Distance to the site's neighbours, maximum gap near the Fermi level and change in volume per atom in point defects in crystals that contain magnesium

Below are 10 point defects in crystals that contain magnesium. For each, the table gives distance to the site's neighbours, maximum gap near the Fermi level and change in volume per atom, calculated with PBEsol in the unnamed plane-wave code.

```json
[
  {"crystal": "Mg3ZnO4", "crystal structure": "Pm-3m", "defect": "Ga-doped, cell of 32 atoms", "mean distance to neighbours (Å)": 2.0964, "max. gap near the Fermi level (eV)": 1.76, "change in volume (%)": 2.058},
  {"crystal": "K2MgZnF6", "crystal structure": "Fm-3m", "defect": "14.3% Tl", "mean distance to neighbours (Å)": 2.2740, "max. gap near the Fermi level (eV)": 2.88, "change in volume (%)": 3.762},
  {"crystal": "MgCoGeO4", "crystal structure": "Imma", "defect": "Ga-doped, cell of 28 atoms", "mean distance to neighbours (Å)": 2.0026, "max. gap near the Fermi level (eV)": 0.59, "change in volume (%)": -0.292},
  {"crystal": "Mg2PN3", "crystal structure": "Cmc2_1", "defect": "As-doped, cell of 36 atoms", "mean distance to neighbours (Å)": 2.1668, "max. gap near the Fermi level (eV)": 2.51, "change in volume (%)": 6.161},
  {"crystal": "MgTa2O6", "crystal structure": "P4_2/mnm", "defect": "Sn-doped, cell of 36 atoms", "mean distance to neighbours (Å)": 2.0576, "max. gap near the Fermi level (eV)": 3.14, "change in volume (%)": 0.865},
  {"crystal": "MgO2", "crystal structure": "Pa-3", "defect": "3.12% B", "mean distance to neighbours (Å)": 1.2664, "max. gap near the Fermi level (eV)": 2.07, "change in volume (%)": 1.787},
  {"crystal": "MgTe", "crystal structure": "R3m", "defect": "Se-doped, cell of 42 atoms", "mean distance to neighbours (Å)": 2.6086, "max. gap near the Fermi level (eV)": 2.32, "change in volume (%)": -1.169},
  {"crystal": "La2MgGeO6", "crystal structure": "R-3", "defect": "Sb-doped, cell of 70 atoms", "mean distance to neighbours (Å)": 2.0733, "max. gap near the Fermi level (eV)": 3.40, "change in volume (%)": 2.122},
  {"crystal": "MgBe4Se4S", "crystal structure": "Imm2", "defect": "Br-doped, cell of 50 atoms", "mean distance to neighbours (Å)": 2.5695, "max. gap near the Fermi level (eV)": 2.27, "change in volume (%)": 0.893},
  {"crystal": "MgZn2O3", "crystal structure": "Cm", "defect": "12.5% In", "mean distance to neighbours (Å)": 2.1033, "max. gap near the Fermi level (eV)": 1.03, "change in volume (%)": 3.632}
]
```

The largest maximum gap near the Fermi level belongs to Sb-doped La2MgGeO6 (3.40 eV). The smallest maximum gap near the Fermi level belongs to Ga-doped MgCoGeO4 (0.59 eV). In this table, change in volume per atom and maximum gap near the Fermi level show no clear relation.